## Table of density and volume per atom: crystals that contain titanium

The following 9 crystals that contain titanium were calculated with LAK in VASP, and the table reports their density and volume per atom.

\begin{tabular}{lrrr}
\hline
crystal & structure & density (g/cm³) & volume per atom (Å³) \\
\hline
HfTi4NbN6 & P3m1 & 7.277 & 10.4 \\
Hf3Ti2N5 & I4/mmm & 10.505 & 11.1 \\
Ti3Fe6Sn2C & P-3m1 & 7.894 & 12.8 \\
Sr2TiSnO6 & P4/mmm & 5.619 & 12.9 \\
ZrTi2Pb3O9 & Pmm2 & 7.404 & 14.2 \\
Ti2SiGe & C2/m & 5.246 & 15.5 \\
TiAl3 & Cu3Au type & 3.423 & 15.6 \\
Ti2RuMo & Heusler & 7.760 & 15.7 \\
TiTaW2 & P-3m1 & 14.553 & 17.0 \\
\hline
\end{tabular}

The largest volume per atom in the table belongs to TiTaW2 (17.0 Å³), and the smallest to HfTi4NbN6 (10.4 Å³). The densities and volumes per atom listed here do not follow each other in any evident way. Density is the mean atomic mass divided by the volume per atom. When the mass is given in u and the volume in Å³, the result is converted to g/cm³ by multiplying by 1.6605.